The elastic constant C11, shear modulus, minimum optical phonon frequency and Debye temperature of 12 crystals of space group R-3c were obtained from SevenNet-l3i5 calculations run in SevenNet 0.13.0, and the results are tabulated here.

| crystal | C11 (GPa) | shear modulus (GPa) | min. optical phonon at Γ (cm⁻¹) | elastic Debye temperature (K) |
|---|---|---|---|---|
| Al2O3 | 438.7 | 141.6 | 285.86 | 969.6 |
| Ga2O3 | 347.4 | 82.8 | 137.82 | 564.8 |
| Zr3O2 | 302.0 | 64.2 | 104.66 | 417.1 |
| AlInO3 | 290.0 | 60.9 | -151.06 | 484.4 |
| In2O3 | 255.6 | 57.7 | 116.97 | 406.5 |
| ScInO3 | 247.9 | 52.0 | -160.47 | 442.8 |
| Sr4ZrO6 | 127.8 | 44.1 | 67.06 | 389.1 |
| Ca4ZrO6 | 118.2 | 38.7 | 84.41 | 444.5 |
| CuBiO3 | 190.6 | 34.9 | -187.12 | 296.6 |
| Ni2CuSn3 | 116.8 | 19.8 | 44.63 | 199.0 |
| CuAu2Sn3 | 91.0 | 16.5 | 43.14 | 153.0 |
| CdCS3 | 71.7 | 8.2 | -25.94 | 188.3 |

The highest Debye temperature in the table, 969.6 K, was found for Al2O3. The lowest, 153.0 K, was found for CuAu2Sn3. In most cases, a higher Debye temperature went with a higher shear modulus. The tendency did not hold for Ca4ZrO6 and In2O3. Ca4ZrO6 had a Debye temperature of 444.5 K and a shear modulus of 38.7 GPa, while In2O3 had 406.5 K and 57.7 GPa, so the higher Debye temperature came with the lower shear modulus. Some phonon frequencies in the table were listed as negative. These stood for imaginary frequencies and meant that the structure, as computed, was unstable in this form.